# Distance to the site's neighbours and maximum gap near the Fermi level for a set of point defects in crystals that contain phosphorus

In CP2K, we ran PBE calculations on 8 point defects in crystals that contain phosphorus. The table holds the resulting distance to the site's neighbours and maximum gap near the Fermi level.

| crystal | crystal structure | defect | mean distance to neighbours (Å) | max. gap near the Fermi level (eV) |
|---|---|---|---|---|
| TiCdAsP | R3m | 12.5% O | 2.5476 | 0.57 |
| ZrPI | – | 25% Te, sheet | 3.0034 | 1.15 |
| Ca4P2O | Fmmm | N-doped, +1.5% biaxial strain in the (110) plane, cell of 35 atoms | 2.2623 | 1.28 |
| Al2AsP | P-4m2 | Se-doped, cell of 32 atoms | 2.5694 | 1.24 |
| GaAlP2 | R3m | 14.3% Si | 2.3026 | 1.61 |
| AlGa4P5 | Imm2 | 20% C | 2.0635 | 1.25 |
| Ga5AsP4 | Imm2 | 10% Si | 2.3087 | 1.01 |
| Sr2PH | P3m1 | Ca-doped, cell of 36 atoms | 2.9831 | 1.69 |

The maximum gap near the Fermi level and the distance to the site's neighbours vary here without any evident relation to each other. The largest maximum gap near the Fermi level in the table belongs to Ca-doped Sr2PH and the smallest maximum gap near the Fermi level to TiCdAsP with 12.5% O. If you split the table into the 3 crystals that contain arsenic and the rest, the mean maximum gap near the Fermi level is 0.94 eV for the first group and 1.40 eV for the second.